This table gives formation energy and volume per atom for 12 crystals that contain oxygen, all values calculated with MACE-MPA-0 in MACE.

| crystal | structure | formation energy (eV/atom) | volume per atom (Å³) |
|---|---|---|---|
| TiSnO3 | R-3 | -2.510 | 16.14 |
| Ta2O5 | Cm | -2.966 | 13.21 |
| Pb2B2O5 | P-1 | -2.049 | 15.15 |
| GeSnO4 | P-42_1m | -1.767 | 11.11 |
| K2ScTa2O8 | P4/mmm | -2.498 | 15.70 |
| Mg4ZnCdO6 | P1 | -2.286 | 12.85 |
| AlHO2 | Pnma | -2.458 | 7.61 |
| Ba2BiAsO6 | Fm-3m | -2.071 | 15.07 |
| ZrSnPb2O6 | R3m | -2.073 | 14.80 |
| ZnSnO3 | R3c | -1.679 | 11.71 |
| AlGaSiO5 | Pc | -2.730 | 11.60 |
| Lu2MgO4 | I4/mmm | -3.221 | 11.54 |

The highest formation energy, -1.679 eV/atom, belongs to ZnSnO3, the lowest, -3.221 eV/atom, to Lu2MgO4. The volume per atom of these crystals shows no clear dependence on their formation energy.